## Survey of Poisson's ratio, bulk modulus, volume per atom and Debye temperature across crystals of space group Immm that contain selenium

The 12 crystals of space group Immm that contain selenium considered here were each calculated with PBEsol, using the unnamed plane-wave code, and their Poisson's ratio, bulk modulus, volume per atom and Debye temperature are collected in the table.

| crystal | Poisson's ratio | bulk modulus (GPa) | volume per atom (Å³) | elastic Debye temperature (K) |
|---|---|---|---|---|
| In2Se3 | 0.2588 | 35.57 | 26.04 | 207 |
| Y2Se3 | 0.2648 | 44.67 | 28.25 | 246 |
| Lu2Se3 | 0.2349 | 46.45 | 26.36 | 223 |
| Sc2Se3 | 0.2235 | 50.08 | 23.47 | 312 |
| Mg3Te2Se | 0.2288 | 53.71 | 23.90 | 314 |
| Pb3Se2S | 0.2660 | 55.65 | 27.51 | 213 |
| Al2Se3 | 0.2141 | 56.44 | 21.04 | 351 |
| Sn3Se2S | 0.2651 | 57.13 | 25.45 | 261 |
| Pb3SeS2 | 0.2690 | 57.74 | 26.61 | 221 |
| Sn3PbSeS3 | 0.2741 | 59.60 | 24.84 | 258 |
| Ge3Se2S | 0.2029 | 67.88 | 20.67 | 364 |
| Cd3Se2S | 0.3053 | 74.76 | 21.40 | 266 |

Among the crystals in the table, Y2Se3 has the largest volume per atom, at 28.25 Å³, and Ge3Se2S has the smallest volume per atom, at 20.67 Å³. On the whole, a higher Debye temperature is accompanied by a smaller volume per atom. Y2Se3 and In2Se3 go against this tendency. Y2Se3 has the higher Debye temperature of the two (246 K against 207 K). Yet its volume per atom is larger: 28.25 Å³ against 26.04 Å³.